Debye temperature, longitudinal speed of sound and effective electron mass of crystals that contain germanium

Here you find 7 crystals that contain germanium with their Debye temperature, longitudinal speed of sound and effective electron mass, all calculated with PBEsol using the unnamed plane-wave code.

\begin{tabular}{lrrrr}
\hline
crystal & structure & elastic Debye temperature (K) & longitudinal speed of sound (km/s) & electron mass (mₑ) \\
\hline
Si6GeSn5N16 & P1 & 552 & 7.15 & 0.337 \\
Si3GeSn2N8 & Cc & 591 & 7.69 & 0.363 \\
Ge3Sn3N8 & Imm2 & 594 & 7.07 & 0.126 \\
SiGe2Sn3N8 & Cm & 628 & 7.38 & 0.156 \\
Si2GeSn3N8 & Cm & 644 & 7.65 & 0.250 \\
Si3Ge2SnN8 & Cc & 656 & 8.24 & 0.354 \\
Si3Ge3N8 & Cc & 736 & 8.94 & 0.376 \\
\hline
\end{tabular}

Of all entries, Si3Ge3N8 has the highest longitudinal speed of sound, at 8.94 km/s, and Ge3Sn3N8 the lowest, at 7.07 km/s. I see a tendency for longitudinal speed of sound and effective electron mass to go up together, with some exceptions. Among the exceptions I count SiGe2Sn3N8 and Si6GeSn5N16. Here the crystal with the higher longitudinal speed of sound, SiGe2Sn3N8 (7.38 km/s against 7.15 km/s), has the smaller effective electron mass (0.156 mₑ against 0.337 mₑ).